The table covers 11 films with (100) faces. Its columns give the band gap, surface energy and density of states near the Fermi level, as calculated with r2SCAN+D3(BJ)-ATM in the unnamed plane-wave code.

```
crystal          crystal structure    film  band gap (eV)  surface energy (J/m²)  DOS within 0.2 eV of the Fermi level (states/eV per atom)
TiGe2(100)                    Fddd   6.2 Å           0.00                   1.86                                                       0.75
TiAl2(100)                    Cmmm   5.9 Å           0.00                   2.08                                                       0.57
ThGaSi(100)                  I-4m2   8.3 Å           0.00                   1.41                                                       0.57
HfTiSi3Ge(100)                  C2   4.3 Å           0.00                   1.68                                                       0.47
TiIrO4(100)                   Cmmm  12.7 Å           0.00                   1.65                                                       0.44
ThCu2Si2(100)               I4/mmm   8.2 Å           0.00                   1.93                                                       0.43
NbSiAs(100)                 P4/nmm   8.7 Å           0.00                   2.23                                                       0.42
LaTiO3(100)                   Pnma  11.2 Å           0.00                   1.46                                                       0.42
Ti4O5(100)                    I4/m   6.6 Å           0.00                   1.78                                                       0.33
ZrZnAgC2(100)                I-4m2   8.1 Å           0.00                   0.85                                                       0.28
Ti3MoSi2C6(100)                 C2   9.7 Å           0.00                   1.73                                                       0.23
```

Among these crystals, the surface energy is highest for NbSiAs(100) and lowest for ZrZnAgC2(100). The values are 2.23 J/m² and 0.85 J/m². Knowing the density of states near the Fermi level of a crystal in this table says little about its surface energy.